All values in this table were calculated with PBEsol, using VASP. It covers the effective hole mass, effective electron mass and mean nearest-neighbour distance of 7 crystals of space group R3m.

| crystal | hole mass (mₑ) | electron mass (mₑ) | mean nearest-neighbour distance (Å) |
|---|---|---|---|
| Zn2Cd2SeS3 | 0.303 | 0.104 | 2.4150 |
| Cd3PbTe4 | 0.543 | 0.157 | 2.8469 |
| Zn2Cd3Se5 | 0.176 | 0.061 | 2.5301 |
| MgCd3S4 | 0.372 | 0.151 | 2.4938 |
| ZnCd4Se2S3 | 0.238 | 0.084 | 2.5103 |
| Ga2In3P5 | 0.159 | 0.068 | 2.4381 |
| MgZn4O5 | 0.538 | 0.170 | 1.9719 |

A larger effective electron mass mostly went together with a larger effective hole mass. Ga2In3P5 and Zn2Cd3Se5 went against this trend. Ga2In3P5 had the larger effective electron mass of the two (0.068 mₑ against 0.061 mₑ), yet its effective hole mass was smaller: 0.159 mₑ against 0.176 mₑ. The effective electron mass ranged from 0.061 mₑ for Zn2Cd3Se5 to 0.170 mₑ for MgZn4O5. Averaged over the 3 crystals that contain selenium, the effective electron mass was 0.083 mₑ. For the rest it was 0.137 mₑ.